This table holds calculated mean nearest-neighbour distance, work function and density of states near the Fermi level for 11 films with (11-20) faces. The method is PBE, and the program is Quantum ESPRESSO.

| crystal | crystal structure | film | mean nearest-neighbour distance (Å) | work function (eV) | DOS within 0.2 eV of the Fermi level (states/eV per atom) |
|---|---|---|---|---|---|
| Li2F(11-20) | CdI2 type | 7.2 Å | 1.900 | 2.716 | 0.199 |
| Sr2Ca3Si10(11-20) | – | 10 Å, Sr at the surface | 2.631 | 3.449 | 0.240 |
| Y3Ga4Pb2(11-20) | – | 13 Å, Pb at the surface | 2.760 | 3.922 | 0.477 |
| Zr4CN3(11-20) | R-3m | 6.5 Å | 2.169 | 3.088 | 0.492 |
| VCoP2(11-20) | P6_3/mmc | 4.9 Å | 2.226 | 4.898 | 0.536 |
| AlAg(11-20) | R-3m | 4.4 Å | 2.802 | 4.464 | 0.707 |
| Li2Y3Ga4(11-20) | – | 13 Å, Li at the surface | 2.697 | 3.586 | 0.828 |
| VP(11-20) | NiAs type | 11.0 Å | 2.344 | 4.489 | 0.896 |
| RuMo(11-20) | WC type | 9.7 Å | 2.607 | 4.254 | 1.066 |
| Co2Pd(11-20) | CdI2 type | 3.9 Å | 2.406 | 4.531 | 1.184 |
| Rh(11-20) | hcp | 9.5 Å | 2.638 | 4.716 | 1.923 |

By and large, the crystals with the higher density of states near the Fermi level are also those with the larger work function. Compare RuMo(11-20) with VCoP2(11-20). With 1.066 states/eV per atom, RuMo(11-20) has the higher density of states near the Fermi level (against 0.536 states/eV per atom), yet its work function of 4.254 eV is smaller than the 4.898 eV of VCoP2(11-20).